## Calculated minimum direct gap and ionisation energy for sheets that contain antimony

Below are the minimum direct gap and ionisation energy of 8 sheets that contain antimony, all calculated with PBE+D3 using CP2K.

| crystal | form | minimum direct gap (eV) | ionisation energy (eV) |
|---|---|---|---|
| Sb2Te3 | 3 layers | 0.22 | 3.95 |
| Sb2Se3 | 2 layers | 0.37 | 5.29 |
| Sb2S3 | 3 layers | 0.45 | 5.71 |
| BiSbTe3 | 2 layers | 0.46 | 4.20 |
| BiSbTe2Se | parallel, Te over Te | 0.77 | 5.13 |
| BiSbSe3 | single layer | 0.95 | 5.65 |
| BiSbS3 | single layer | 1.04 | 6.06 |
| InBi2SbS6 | single layer | 1.53 | 6.61 |

The ionisation energy is highest for InBi2SbS6 (6.61 eV) and lowest for Sb2Te3 (3.95 eV). The minimum direct gap and the ionisation energy tend to move together in this set: crystals with a larger minimum direct gap usually have a higher ionisation energy. The tendency does not hold for BiSbTe3 and Sb2Se3. With 0.46 eV against 0.37 eV, BiSbTe3 has the larger minimum direct gap, but its ionisation energy, 4.20 eV, is lower than that of Sb2Se3, 5.29 eV. BiSbTe2Se and Sb2S3 likewise do not follow the tendency. With 0.77 eV against 0.45 eV, BiSbTe2Se has the larger minimum direct gap, while its ionisation energy, 5.13 eV, is lower than the 5.71 eV of Sb2S3.